**Distance to the site's neighbours, change in volume per atom and maximum gap near the Fermi level across a set of point defects in crystals that contain fluorine**

Using Quantum ESPRESSO at the PBE level, we computed the distance to the site's neighbours, change in volume per atom and maximum gap near the Fermi level of 7 point defects in crystals that contain fluorine. The table collects these results.

| crystal | crystal structure | defect | mean distance to neighbours (Å) | change in volume (%) | max. gap near the Fermi level (eV) |
|---|---|---|---|---|---|
| CaF2 | fluorite | Cl-doped, cell of 24 atoms | 2.58 | 6.0 | 6.481 |
| Cs2NaInF6 | Fm-3m | Li-doped, cell of 40 atoms | 2.46 | -0.2 | 5.269 |
| K2TiF6 | P-3m1 | Ba-doped, cell of 27 atoms | 2.88 | -0.8 | 4.965 |
| AsH4F | P6_3mc | Se-doped, cell of 36 atoms | 1.50 | 8.2 | 3.704 |
| ZnF2 | rutile | 25% Ag, +1.6% biaxial strain in the (001) plane | 2.25 | 5.1 | 2.083 |
| BaFeF4 | Cmc2_1 | Ni-doped, cell of 24 atoms | 2.13 | -0.4 | 0.741 |
| Pt3PO4F3 | R3 | 12.5% N | 1.80 | -1.1 | 0.670 |

Crystals with a larger maximum gap near the Fermi level mostly have a larger distance to the site's neighbours as well, although this is a tendency rather than a strict rule. The tendency does not hold for Se-doped AsH4F and Ni-doped BaFeF4. The maximum gap near the Fermi level of Se-doped AsH4F is larger, 3.704 eV against 0.741 eV, but its distance to the site's neighbours, 1.50 Å, is smaller than that of Ni-doped BaFeF4, 2.13 Å. The maximum gap near the Fermi level ranges from 0.670 eV for Pt3PO4F3 with 12.5% N to 6.481 eV for Cl-doped CaF2.